Results for crystals that contain nickel: maximum zone-centre phonon frequency without LO shift, Young's modulus and density

For 11 crystals that contain nickel, the maximum zone-centre phonon frequency without LO shift, Young's modulus and density were calculated with MACE-MPA-0 using MACE and are given below.

\begin{tabular}{lrrr}
\hline
crystal & max. phonon at Γ, no LO shift (cm⁻¹) & Young's modulus (GPa) & density (g/cm³) \\
\hline
Al4Ni3 (C2/m) & 397 & 148.2 & 5.372 \\
Al10Ni3PtRh (Pm) & 382 & 147.6 & 5.106 \\
Al4NiCu (C2/m) & 379 & 85.5 & 4.580 \\
Co2NiIrSi8 (C2/m) & 371 & 142.7 & 5.995 \\
Al2CoNi (Heusler) & 332 & 215.3 & 6.033 \\
NiCu2Ru (I4/mmm) & 247 & 170.8 & 9.666 \\
Fe3Ni5Pt4 (Pmmm) & 242 & 240.9 & 13.237 \\
NiPdGe (Pmn2\_1) & 241 & 72.2 & 9.559 \\
YNi3 (Cu3Au type) & 224 & 148.8 & 7.579 \\
In2Ni3Sn (P-6m2) & 217 & 124.7 & 8.278 \\
Ga2Ni3Ag3 (Pmmm) & 208 & 103.5 & 9.268 \\
\hline
\end{tabular}

Among these crystals, the maximum zone-centre phonon frequency without LO shift of Al4Ni3 is highest, at 397 cm⁻¹. That of Ga2Ni3Ag3 is lowest, at 208 cm⁻¹. A higher density mostly goes with a lower maximum zone-centre phonon frequency without LO shift. NiCu2Ru departs from this trend: its density of 9.666 g/cm³ exceeds the 7.579 g/cm³ of YNi3, yet its maximum zone-centre phonon frequency without LO shift of 247 cm⁻¹ is higher than the 224 cm⁻¹ of YNi3. The comparison of Fe3Ni5Pt4 with In2Ni3Sn shows the same kind of deviation, as Fe3Ni5Pt4 has a higher density, 13.237 g/cm³ compared with 8.278 g/cm³, and nevertheless a higher maximum zone-centre phonon frequency without LO shift, 242 cm⁻¹ compared with 217 cm⁻¹. The 4 crystals that contain aluminium have a mean maximum zone-centre phonon frequency without LO shift of 372 cm⁻¹, the others one of 250 cm⁻¹.